Results for crystals of space group Imma: Young's modulus, maximum zone-centre phonon frequency without LO shift and bulk modulus

The following table holds Young's modulus, maximum zone-centre phonon frequency without LO shift and bulk modulus of 11 crystals of space group Imma, as computed with SevenNet-0 in SevenNet 0.13.0.

| crystal | Young's modulus (GPa) | max. phonon at Γ, no LO shift (cm⁻¹) | bulk modulus (GPa) |
|---|---|---|---|
| ZnCdSnO4 | 117.7 | 564.1 | 124 |
| HfTaW | 107.2 | 169.6 | 190 |
| HfMnW | 105.0 | 249.0 | 164 |
| PtSnS4 | 37.4 | 329.1 | 28 |
| LiCuAg | 58.5 | 296.6 | 68 |
| BaPdS2 | 49.0 | 279.3 | 57 |
| MgZnSnO4 | 130.6 | 607.9 | 134 |
| ScAlO3 | 229.1 | 752.0 | 210 |
| HfNiMo | 110.1 | 273.9 | 176 |
| ZnCdSiO4 | 155.9 | 707.7 | 147 |
| WMoSi4 | 163.5 | 359.2 | 213 |

The Young's modulus and the maximum zone-centre phonon frequency without LO shift tend to rise together here: a higher Young's modulus usually comes with a higher maximum zone-centre phonon frequency without LO shift. Compare HfTaW with PtSnS4: the Young's modulus of HfTaW is higher (107.2 GPa against 37.4 GPa), and still its maximum zone-centre phonon frequency without LO shift is lower, at 169.6 cm⁻¹ against 329.1 cm⁻¹. Among these crystals, 4 contain oxygen. Their maximum zone-centre phonon frequency without LO shift averages 657.9 cm⁻¹, while the rest average 279.5 cm⁻¹.

These results do not settle whether all the crystals can be made. A few of them exist only on paper.